The following table holds calculated band gap and effective electron mass for 8 crystals that contain sulfur. The calculations used mTASK and were run in VASP. Relaxation of the crystal structures had been done with HSE06 before the present calculations. Mean atomic masses are given by the formula of each crystal and are not calculated results.

| crystal | mean atomic mass (u) | band gap (eV) | electron mass (mₑ) |
|---|---|---|---|
| CdS (zinc blende) | 72.23 | 2.91 | 0.2 |
| ZnS (wurtzite) | 48.72 | 4.14 | 0.2 |
| NaAlHg2S4 (I-42m) | 72.42 | 2.18 | 0.2 |
| ZnAlPS (R3m) | 38.85 | 3.66 | 0.4 |
| Mg4GaInAg2S8 (Amm2) | 47.12 | 3.71 | 0.3 |
| MgS (wurtzite) | 28.18 | 6.85 | 0.3 |
| AlAuHg2S4 (I-42m) | 94.17 | 0.98 | 0.2 |
| AlAgHg2S4 (I-42m) | 83.03 | 1.61 | 0.2 |

On the whole, a higher mean atomic mass goes with a smaller band gap. The tendency does not hold for ZnS and ZnAlPS. Although ZnS has a higher mean atomic mass (48.72 u, compared with 38.85 u), its band gap is larger: 4.14 eV against 3.66 eV. With 6.85 eV, MgS has the largest band gap of all, while the band gap of AlAuHg2S4, 0.98 eV, is the smallest in the table. Among the crystals, 3 contain mercury. Their band gaps average 1.59 eV, those of the others 4.25 eV.